### Minimum direct gap and electron affinity of films that contain oxygen

For 18 films that contain oxygen, the table gives the minimum direct gap and electron affinity. The calculations used PBEsol as implemented in GPAW.

| crystal | crystal structure | film | minimum direct gap (eV) | electron affinity (eV) |
|---|---|---|---|---|
| SiGeN2O(001) | P2_1 | 4.8 Å | 2.824 | 4.04 |
| HfO2(100) | – | 10 Å, O at the surface | 4.106 | 3.09 |
| Zr5S2O8(101) | – | 15 Å, S at the surface | 2.112 | 4.97 |
| CaSc2ZrO6(010) | P2_1/c | 7.7 Å | 3.773 | 2.50 |
| Ti5Se2O8(001) | – | 12 Å, Se at the surface | 0.445 | 5.75 |
| ZnO(100) | P4_2/mnm | 11.1 Å | 0.960 | 4.77 |
| LuTaO4(010) | P2/c | 5.4 Å | 4.603 | 3.17 |
| SnO2(100) | rutile | 7.2 Å | 1.819 | 6.32 |
| MgZn2CdO4(11-20) | P3m1 | 5.0 Å | 1.615 | 4.24 |
| YVPb2O6(010) | Amm2 | 6.2 Å | 2.500 | 2.82 |
| NaVO3(001) | C2/c | 5.5 Å | 3.238 | 4.14 |
| TiGeO4(001) | P2_1/c | 9.8 Å | 1.987 | 4.87 |
| ScTaO4(010) | P2/c | 11.4 Å | 4.011 | 3.07 |
| Pt2GeCO2(010) | Pc | 10.8 Å | 0.680 | 5.68 |
| MgZn5O6(10-10) | P31m | 9.7 Å | 1.565 | 4.74 |
| CaMgO4(001) | P2_1/c | 10.3 Å | 3.238 | 1.48 |
| CaCdS2O8(010) | Amm2 | 3.5 Å | 3.259 | 4.09 |
| SnSO(001) | P2_13 | 8.6 Å | 0.676 | 5.34 |

The electron affinity tends to be smaller in crystals whose minimum direct gap is larger. The tendency does not hold for LuTaO4(010) and CaMgO4(001). Although the minimum direct gap of LuTaO4(010) is larger (4.603 eV against 3.238 eV), its electron affinity is larger (3.17 eV against 1.48 eV).

The 3 crystals that contain calcium have a mean electron affinity of 2.69 eV. The others have a mean of 4.47 eV. The minimum direct gap of CaMgO4(001) (3.238 eV) is close to that of CaCdS2O8(010) (3.259 eV). The electron affinity, however, is 1.48 eV for CaMgO4(001) and 4.09 eV for CaCdS2O8(010).